Listed below are 17 crystals that contain germanium together with their Poisson's ratio and Young's modulus. Each value comes from a calculation with PET-OMAD-S in UPET.

```
crystal          structure  Poisson's ratio  Young's modulus (GPa)
CaYGeH               P-6m2            0.319                   60.0
GeSn2Te3Se              Cm            0.289                   45.9
Si4GeSn3             Pm-3m            0.323                   77.2
Zr2WMoSi4Ge4          Pmm2            0.251                  225.5
Li7Ge2                Cmmm            0.192                   58.1
Si7GeC8                R3m            0.180                  399.8
NiSiGe        half-Heusler            0.363                  106.7
NiGe2             fluorite            0.368                   85.2
WGe3O8                Immm            0.252                  294.8
Ba2Ge5Sn              Amm2            0.266                   51.1
Si6GeSn2PbC6            Pm            0.294                  120.7
Mg2Ge2N3Cl3             R3            0.318                   85.8
GeSeS                   Pc            0.216                   30.6
Ta2Nb2Si3Ge             Pm            0.339                  166.5
GePb2C              Pmn2_1            0.314                   62.6
GeSn4PbSe6            C2/m            0.292                   66.6
IrMoGe2               P2_1            0.323                  194.8
```

The Poisson's ratio ranges from 0.180 for Si7GeC8 to 0.368 for NiGe2. The Young's modulus does not follow the Poisson's ratio in any clear way across this set.